Each row gives volume per atom, net spin moment per atom and formation energy for one of 12 crystals of space group Amm2 that contain nickel. The values come from PBEsol calculations in VASP.

```
crystal     volume per atom (Å³)  net moment per atom (μB)  formation energy (eV/atom)
Mn2Fe5Ni                    10.7                       1.7                      0.1066
CoNi2Pd3                    12.7                       0.7                      0.0924
Fe3Co4Ni                    10.7                       1.8                      0.0566
Fe4NiCu2Pt                  11.8                       1.4                      0.0260
Fe3Ni5                      10.7                       1.3                     -0.0034
Fe4Co2NiPt                  11.6                       1.9                     -0.0077
MnFeNi9Pd                   11.0                       1.0                     -0.0353
ZrMnNi2                     14.1                       0.9                     -0.1337
Mn3Ni2AgP3                  11.9                       0.7                     -0.3296
Co3NiSi2                    10.4                       0.2                     -0.3992
Co5NiSi3                    10.9                       0.4                     -0.4249
Mn2CrNi3P3                  11.0                       0.7                     -0.6040
```

The net spin moment per atom ranges from 0.2 μB for Co3NiSi2 to 1.9 μB for Fe4Co2NiPt. Crystals with a larger net spin moment per atom mostly have a higher formation energy as well.

Compare Fe4Co2NiPt with CoNi2Pd3. The net spin moment per atom is 1.9 μB for Fe4Co2NiPt and 0.7 μB for CoNi2Pd3. The formation energy is -0.0077 eV/atom for Fe4Co2NiPt and 0.0924 eV/atom for CoNi2Pd3, so Fe4Co2NiPt has the lower formation energy despite its larger net spin moment per atom. Mean net spin moment per atom: 1.5 μB for the 6 crystals that contain iron, 0.6 μB for the rest.